# Crystals of space group I4mm: volume per atom and density

Below are 12 crystals of space group I4mm with their volume per atom and density, calculated with PET-OMat-S using UPET.

```
crystal      volume per atom (Å³)  density (g/cm³)
ZrTiNbN3                     11.1             6.86
Fe2NiRu2                     12.5             9.90
CaLa3In4                     30.4             6.25
Ta2NbSiC2                    14.2             9.90
SrZnOsO4                     13.4             7.23
InAgSi                       19.8             7.00
ZrHfPb2O6                    14.7             8.80
ZrMoS5                       35.5             2.32
Zr4Ti4CuAg3                  18.9             6.90
SnSb                         30.9             6.47
BaSrRhO4                     14.9             6.23
LaAl3Cu                      19.8             4.76
```

As a rule, a larger volume per atom comes with a lower density here, with some exceptions. ZrHfPb2O6 and ZrTiNbN3 are an exception. ZrHfPb2O6 has a larger volume per atom than ZrTiNbN3 (14.7 Å³ and 11.1 Å³), but a higher density (8.80 g/cm³ and 6.86 g/cm³).

ZrHfPb2O6 is the denser of the two although it has the larger volume per atom. The reason is that its atoms are heavier on average, 78.0 u against 45.7 u for ZrTiNbN3. In the table, 3 crystals contain oxygen. Their mean volume per atom is 14.3 Å³, compared with 21.5 Å³ for the rest. ZrMoS5 has the largest volume per atom in the table, at 35.5 Å³. ZrTiNbN3 has the smallest volume per atom, at 11.1 Å³.